The data set covers 7 point defects in crystals that contain aluminium. For each of them the table gives the change in volume per atom and density of states near the Fermi level, calculated with PBE in VASP 6.6.1.

| crystal | crystal structure | defect | change in volume (%) | DOS within 0.4 eV of the Fermi level (states/eV per atom) |
|---|---|---|---|---|
| Mn3Al3Ir2 | P-6m2 | 8.33% Zn | 0.69 | 0.531 |
| Ta5Al2C3 | R-3m | 25% Ge | −0.22 | 0.311 |
| AlPt3 | Cu3Au type | In-doped, cell of 32 atoms | 1.35 | 0.621 |
| AlNiCu | P3m1 | 11.1% Cd | 2.82 | 0.594 |
| Al2GaIn3Sb3As3 | Cm | 11.1% Ge | −0.59 | 0.125 |
| Al5InAs6 | P-3m1 | P-doped, cell of 36 atoms | −0.74 | 0.297 |
| TiAl4Cu | P4/nmm | Ta-doped, cell of 24 atoms | −0.03 | 0.649 |

Most crystals with a larger change in volume per atom also come out with a higher density of states near the Fermi level. AlNiCu with 11.1% Cd has a larger change in volume per atom than Ta-doped TiAl4Cu (2.82 % against −0.03 %), yet its density of states near the Fermi level is lower (0.594 states/eV per atom against 0.649 states/eV per atom). In this table Ta-doped TiAl4Cu reaches the highest density of states near the Fermi level, 0.649 states/eV per atom, while Al2GaIn3Sb3As3 with 11.1% Ge has the lowest density of states near the Fermi level, 0.125 states/eV per atom.